**Crystals that contain titanium: Fermi velocity and density of states near the Fermi level**

The table lists Fermi velocity and density of states near the Fermi level for 13 crystals that contain titanium, calculated with WC in SIESTA. Unlike the other columns, the mean atomic mass is fixed by the formula alone. Such calculations cannot tell whether all of these crystals can be prepared. Some of them are known only on paper.

| crystal | structure | mean atomic mass (u) | mean Fermi velocity (×10⁵ m/s) | DOS within 0.2 eV of the Fermi level (states/eV per atom) |
|---|---|---|---|---|
| TiFe | CsCl type | 51.9 | 4.6 | 0.29 |
| HfTiCN | R3m | 63.1 | 6.7 | 0.30 |
| TiWCN | R3m | 64.4 | 6.2 | 0.34 |
| HfTiCN | P3m1 | 63.1 | 4.1 | 0.40 |
| TiNbGe2 | Pmm2 | 71.5 | 5.2 | 0.51 |
| TiH | P4_2/mmc | 24.4 | 2.5 | 0.57 |
| TiAl3 | Cu3Au type | 32.2 | 5.2 | 0.58 |
| TiP | rock salt | 39.4 | 5.3 | 0.64 |
| TiSi2 | I4/mmm | 34.7 | 4.4 | 0.76 |
| TiTaRhRu | P4mm | 108.2 | 3.7 | 0.81 |
| Ti2Co | antifluorite | 51.6 | 2.9 | 0.96 |
| TiNi | CsCl type | 53.3 | 3.5 | 1.35 |
| TiCo3 | Cu3Au type | 56.2 | 2.4 | 1.36 |

In this table, a higher density of states near the Fermi level usually comes with a lower Fermi velocity. The tendency fails for TiP compared with HfTiCN (P3m1). Its density of states near the Fermi level is higher (0.64 states/eV per atom against 0.40 states/eV per atom), but its Fermi velocity is higher (5.3 ×10⁵ m/s against 4.1 ×10⁵ m/s). HfTiCN (R3m) has the highest Fermi velocity in the table (6.7 ×10⁵ m/s), and TiCo3 has the lowest Fermi velocity (2.4 ×10⁵ m/s). For TiH, the density of states near the Fermi level is 0.57 states/eV per atom and the Fermi velocity is 2.5 ×10⁵ m/s. For TiAl3, they are 0.58 states/eV per atom and 5.2 ×10⁵ m/s. The densities of states near the Fermi level nearly agree, while the Fermi velocities do not.